Calculated densities of states near the Fermi level of crystals of space group Cm

In VASP, with r2SCAN, the densities of states near the Fermi level were calculated for 16 crystals of space group Cm, and the table reports the results. The crystal structures had been relaxed with PBE before these calculations. The mean atomic mass is not a calculated result but follows from the formula.

```
crystal     DOS within 0.2 eV of the Fermi level (states/eV per atom)  mean atomic mass (u)
Ti2NiMo3                                                         1.10                  73.7
TiMoH                                                            0.70                  48.3
Ni3Sn2Bi2                                                        0.48                 118.8
InBSb2                                                           0.42                  92.3
Sc3CoBC3                                                         0.42                  30.1
Pt2Pb3SeS4                                                       0.39                 121.9
TiReSnTe6                                                        0.36                 124.3
Sc3NiBC3                                                         0.36                  30.1
GePb4C3                                                          0.33                 117.2
TaNb2VC2                                                         0.32                  73.6
Hf2Ti3B2C3                                                       0.29                  55.8
Si2Ge2SnC                                                        0.14                  55.4
Si3C2                                                            0.13                  21.7
AlGa3Bi3P                                                        0.06                 111.8
Ge9Pb                                                            0.05                  86.1
Si3Ge3Sn2                                                        0.02                  67.4
```

Across this set, the mean atomic mass does not follow the density of states near the Fermi level in any clear way. Averaged over the 3 crystals that contain nickel, the density of states near the Fermi level comes to 0.65 states/eV per atom. For the others the mean is 0.28 states/eV per atom. The highest density of states near the Fermi level in the table belongs to Ti2NiMo3 (1.10 states/eV per atom), the lowest to Si3Ge3Sn2 (0.02 states/eV per atom).